Results for crystals that contain phosphorus, volume per atom and density

For 17 crystals that contain phosphorus, I calculated volume per atom and density with vdW-DF-cx in SIESTA, and the table collects them.

\begin{tabular}{lrrr}
\hline
crystal & structure & volume per atom (Å³) & density (g/cm³) \\
\hline
Ca2P & R-3m & 32.841 & 1.87 \\
GaIn3Sb3P & Amm2 & 31.725 & 5.30 \\
In3SbP2 & C222\_1 & 28.994 & 5.04 \\
Ga3InSb3P & Pm & 28.766 & 5.20 \\
YPbPTe & P4/mmm & 28.174 & 6.70 \\
In4AsP3 & P-43m & 26.879 & 4.84 \\
Mg3Sb2P4 & P-43m & 26.150 & 3.11 \\
Rb2Hf2Au2PN3 & Fmm2 & 24.781 & 6.67 \\
MgGeP2 & I-42d & 22.805 & 2.89 \\
Al3CuP2Se2 & P-4m2 & 21.531 & 3.51 \\
Mn2PCl & P4mm & 18.611 & 3.93 \\
InBP2 & R3m & 18.442 & 4.22 \\
Al3AsPN & P3m1 & 18.017 & 3.09 \\
Be2Si2AsP3 & Pm & 17.314 & 2.90 \\
TaNbWP3 & Cm & 15.293 & 9.96 \\
Li3P & P6\_3/mmc & 15.200 & 1.41 \\
MoP2 & Cmc2\_1 & 14.669 & 5.96 \\
\hline
\end{tabular}

There's no obvious connection between volume per atom and density in these numbers. Taking the mean atomic mass in u and the volume per atom in Å³, their ratio times 1.6605 is the density in g/cm³.